Films with (11-20) faces that contain oxygen: minimum direct gap and ionisation energy

For 8 films with (11-20) faces that contain oxygen, the minimum direct gap and ionisation energy are given in the following table. The values were obtained from calculations with HSE06@PBE in GPAW. A different method, PBEsol, had been used to relax the crystal structures before these calculations were made.

```
crystal,crystal structure,film,minimum direct gap (eV),ionisation energy (eV)
YAlO3(11-20),R-3c,10.5 Å,5.80,7.8
LiTaO3(11-20),R3c,5.1 Å,5.67,7.5
LiAlO2(11-20),R-3m,14.0 Å,5.25,7.1
NaNbO3(11-20),R3c,11.0 Å,4.42,7.7
Y2O3(11-20),P-3m1,7.3 Å,4.34,5.6
AlGaO3(11-20),R3c,9.8 Å,3.97,8.4
MgZnO2(11-20),P3m1,9.8 Å,3.86,7.2
AlInO3(11-20),R3m,6.5 Å,3.30,7.8
```

From these values, no clear connection between ionisation energy and minimum direct gap can be drawn.